**The Young's modulus and Poisson's ratio of crystals that contain chlorine**

The table below lists the Young's modulus and Poisson's ratio of 9 crystals that contain chlorine, all calculated with vdW-DF-C09 in SIESTA 5.4.2.

| crystal | Young's modulus (GPa) | Poisson's ratio |
|---|---|---|
| HgCl2 (R-3m) | 27 | 0.35 |
| ZnCl2 (R-3m) | 47 | 0.27 |
| CdCl2 (R-3m) | 31 | 0.30 |
| Cs2ClF (P4/mbm) | 31 | 0.28 |
| MgCd2Cl6 (P-31m) | 34 | 0.28 |
| MnCl2 (R-3m) | 38 | 0.29 |
| CdCl2 (CdI2 type) | 32 | 0.29 |
| CaCl2 (R-3m) | 29 | 0.29 |
| MgCl2 (CdI2 type) | 41 | 0.25 |

The Poisson's ratio ranges from 0.25 for MgCl2 up to 0.35 for HgCl2. If you sort the crystals by Young's modulus, the Poisson's ratio generally falls as you go, if not at every single step. MnCl2 goes against this: its Young's modulus is higher than that of Cs2ClF (38 GPa against 31 GPa), yet its Poisson's ratio is higher (0.29 against 0.28).